This table covers defect formation energy, maximum shift of a host atom and outward shift of the neighbours for 10 point defects in crystals that contain osmium. The numbers come from calculations. They were run in VASP with PBE.

```
crystal,crystal structure,defect,defect formation energy (eV),max. shift of a host atom (Å),mean outward shift of neighbours (Å)
MgHfOs2C4,P4mm,"Hf-on-Mg antisite, cell of 32 atoms",-3.00,0.073,-0.03
PtOsO4,Cmmm,"Pt vacancy, cell of 23 atoms",0.70,0.172,0.14
HfOs,R-3m,"Hf-on-Os antisite, +2% biaxial strain in the (111) plane, cell of 32 atoms",1.04,0.071,0.07
Nb3Os,Pm-3n,"Os-on-Nb antisite, cell of 32 atoms",1.37,0.038,-0.02
OsB2,Pmmn,"Os vacancy, cell of 23 atoms",2.49,0.127,-0.08
RuOsAs4,P2/m,"As vacancy (next to 1 As, 1 Os and 2 Ru), cell of 23 atoms",3.36,0.285,0.17
Li2PtOsO6,R-3,"Li vacancy, cell of 39 atoms",3.39,0.063,0.04
OsS2,Pa-3,"S-on-Os antisite, cell of 24 atoms",3.46,0.142,0.14
CsOs2O6,Fd-3m,"Cs vacancy, cell of 35 atoms",3.48,0.158,0.05
OsSi,P2_13,"Os-on-Si antisite, cell of 32 atoms",4.00,0.352,0.08
```

Among these crystals, the As vacancy in RuOsAs4 has the largest outward shift of the neighbours. The Os vacancy in OsB2 has the smallest one. A larger maximum shift of a host atom mostly goes with a larger outward shift of the neighbours. The link is not strict. An exception is the Os vacancy in OsB2 compared with the Li vacancy in Li2PtOsO6. Its maximum shift of a host atom is larger: 0.127 Å versus 0.063 Å. Its outward shift of the neighbours is smaller: −0.08 Å versus 0.04 Å.

Two conventions apply. The defects are neutral. Atoms are exchanged with the pure elements.